Overview of lattice parameter a and density in crystals of space group Fm-3m that contain oxygen

The table below lists the lattice parameter a and density of 10 crystals of space group Fm-3m that contain oxygen, all calculated with r2SCAN in VASP.

| crystal | a (Å) | density (g/cm³) |
|---|---|---|
| MgV2O6 | 7.348 | 3.72 |
| LaAl2FeO6 | 7.412 | 5.62 |
| KLaTi2O6 | 7.811 | 5.15 |
| Sr2FeWO6 | 7.931 | 6.80 |
| Rb2NbSbO6 | 8.055 | 6.12 |
| Ba2TaFeO6 | 8.118 | 7.54 |
| K2TaBiO6 | 8.157 | 6.90 |
| ZrSnPb2O6 | 8.239 | 8.56 |
| Ca2RuBiO6 | 8.313 | 5.62 |
| Ba2ScBiO6 | 8.397 | 7.01 |

The highest density in this set belongs to ZrSnPb2O6 (8.56 g/cm³). The lowest belongs to MgV2O6 (3.72 g/cm³). On the whole, density and lattice parameter a rise together here: a higher density usually comes with a larger lattice parameter a. An example that goes the other way: the density of Ba2TaFeO6 (7.54 g/cm³) is higher than that of Ca2RuBiO6 (5.62 g/cm³), and still Ba2TaFeO6 has a smaller lattice parameter a, 8.118 Å compared with 8.313 Å. ZrSnPb2O6 likewise does not follow the tendency when set against Ba2ScBiO6. With 8.56 g/cm³, its density is higher than the 7.01 g/cm³ of Ba2ScBiO6, while its lattice parameter a is smaller, at 8.239 Å compared with 8.397 Å.